Change in volume per atom and substitution energy for chlorine-doped crystals

Calculated change in volume per atom and substitution energy of 6 chlorine-doped crystals are given below. Method: r2SCAN. Program: unnamed code.

```
crystal,crystal structure,defect,change in volume (%),substitution energy (eV)
SrCaRu2O6,Amm2,"Cl-doped, cell of 30 atoms",4.473,2.680
CoPtO2,R-3m,"Cl-doped, cell of 28 atoms",3.985,4.074
Zr3O,P6_322,"Cl-doped, cell of 24 atoms",3.290,4.419
V5S4,I4/m,"Cl-doped, cell of 27 atoms",0.288,1.688
LiInSe2,I4_1/amd,"Cl-doped, cell of 32 atoms",-0.586,-0.982
LaBr3,P6_3/m,"Cl-doped, cell of 24 atoms",-0.812,-0.434
```

Change in volume per atom ranges from −0.812 % for Cl-doped LaBr3 to 4.473 % for Cl-doped SrCaRu2O6. Change in volume per atom and substitution energy tend to rise together: where change in volume per atom is larger, substitution energy is mostly higher. Compare Cl-doped SrCaRu2O6 and Cl-doped Zr3O: change in volume per atom 4.473 % against 3.290 %, substitution energy 2.680 eV against 4.419 eV. Here the larger change in volume per atom comes with a substitution energy that is lower. Defect energies are for neutral defects, with atoms exchanged with the pure elements.